Computed lattice parameter a and formation energy for crystals of the CsCl type

Calculations with SevenNet-0, carried out in SevenNet, provide the lattice parameter a and formation energy of the 18 crystals of the CsCl type listed below.

```
crystal,a (Å),formation energy (eV/atom)
NiCu,2.83,0.054
TiFe,2.96,-0.478
RhRu,3.04,0.133
AlFe,2.87,-0.370
RuGe,3.06,-0.219
TiRh,3.11,-0.790
NbRu,3.19,-0.193
SrCd,4.08,-0.352
IrSi,2.99,-0.398
HfRu,3.25,-0.786
SnSb,3.81,0.132
TiCu,3.08,-0.090
TiMo,3.16,-0.366
CuPd,3.02,-0.132
TlP,3.55,0.602
InSn,3.80,0.024
LiAg,3.18,-0.221
NiSi,2.85,-0.332
```

Within this set of crystals, the lattice parameter a shows no evident dependence on the formation energy. At 4.08 Å, the lattice parameter a of SrCd is the largest in this set. That of NiCu, at 2.83 Å, is the smallest.